Films that contain oxygen and their surface energy and mean nearest-neighbour distance

The following table gives calculated values for the surface energy and mean nearest-neighbour distance of 7 films that contain oxygen. All values come from SevenNet-0 calculations performed in SevenNet.

| crystal | crystal structure | film | surface energy (J/m²) | mean nearest-neighbour distance (Å) |
|---|---|---|---|---|
| GeSnO4(001) | P2_1/c | 7.4 Å | 1.2 | 1.8999 |
| LiTaO3(11-20) | R3c | 10.3 Å | 1.1 | 1.9102 |
| MgCuO2(100) | Pmn2_1 | 5.0 Å | 1.0 | 1.8938 |
| MgZn2O3(010) | Imm2 | 19.4 Å | 0.9 | 1.9738 |
| TiIrO4(100) | Cmmm | 12.8 Å | 0.7 | 1.9464 |
| Ta2O5(010) | Pmmn | 13.0 Å | 0.6 | 1.9350 |
| ZnCdO2(11-20) | R3m | 6.7 Å | 0.6 | 1.9865 |

A higher surface energy is usually accompanied by a smaller mean nearest-neighbour distance in this table. Not every crystal fits. MgZn2O3(010) has a higher surface energy than Ta2O5(010) (0.9 J/m² against 0.6 J/m²), but a larger mean nearest-neighbour distance (1.9738 Å against 1.9350 Å).